**Formation energy, mean nearest-neighbour distance and band gap of crystals that contain sodium**

The table below lists the formation energy, mean nearest-neighbour distance and band gap of 10 crystals that contain sodium, as calculated with PBEsol+D3(BJ) in GPAW.

| crystal | formation energy (eV/atom) | mean nearest-neighbour distance (Å) | band gap (eV) |
|---|---|---|---|
| NaHF2 (R-3m) | -2.305 | 1.4275 | 7.0 |
| RbNaBeF4 (P6_3) | -3.008 | 1.8273 | 6.3 |
| CsKNaAlH6 (F-43m) | -0.330 | 2.0461 | 2.3 |
| NaInF4 (R-3m) | -2.619 | 2.1658 | 4.2 |
| Na5Li3O4 (P-43m) | -1.453 | 2.2247 | 2.9 |
| Na3LiO2 (Pn-3m) | -1.399 | 2.2875 | 2.6 |
| NaCdF3 (cubic perovskite) | -2.203 | 2.3418 | 2.4 |
| NaInS2 (R-3m) | -1.057 | 2.6593 | 1.8 |
| NaAlSi (half-Heusler) | 0.073 | 2.6701 | 0.3 |
| NaInSe2 (R-3m) | -0.821 | 2.7816 | 1.0 |

As the mean nearest-neighbour distance increases, the band gap mostly decreases. Compare Na5Li3O4 with CsKNaAlH6. The mean nearest-neighbour distance is larger for Na5Li3O4 (2.2247 Å, against 2.0461 Å), while the band gap of Na5Li3O4 is larger (2.9 eV, against 2.3 eV).